## Single layers and their work function and density of states near the Fermi level

The following table gives the work function and density of states near the Fermi level of 8 single layers, as calculated with PBE in GPAW with local orbitals.

| crystal | work function (eV) | DOS within 0.2 eV of the Fermi level (states/eV per atom) |
|---|---|---|
| ZrNbWS6 | 6.046 | 0.5 |
| TiNbWS6 | 6.021 | 0.5 |
| HfSnTe2Se2 | 5.343 | 0.2 |
| Nb3Se4 | 5.167 | 0.7 |
| ReMoS4 | 4.494 | 0.6 |
| Bi3Se4 | 4.411 | 0.4 |
| ReMoTe4 | 4.276 | 0.4 |
| ReMoSe4 | 4.258 | 0.5 |

The density of states near the Fermi level ranged from 0.2 states/eV per atom for HfSnTe2Se2 to 0.7 states/eV per atom for Nb3Se4. For these crystals, the work function was not a useful guide to the density of states near the Fermi level, as the two showed no clear relation. A mean density of states near the Fermi level of 0.6 states/eV per atom was found for the 3 crystals that contain niobium, and one of 0.4 states/eV per atom for the rest.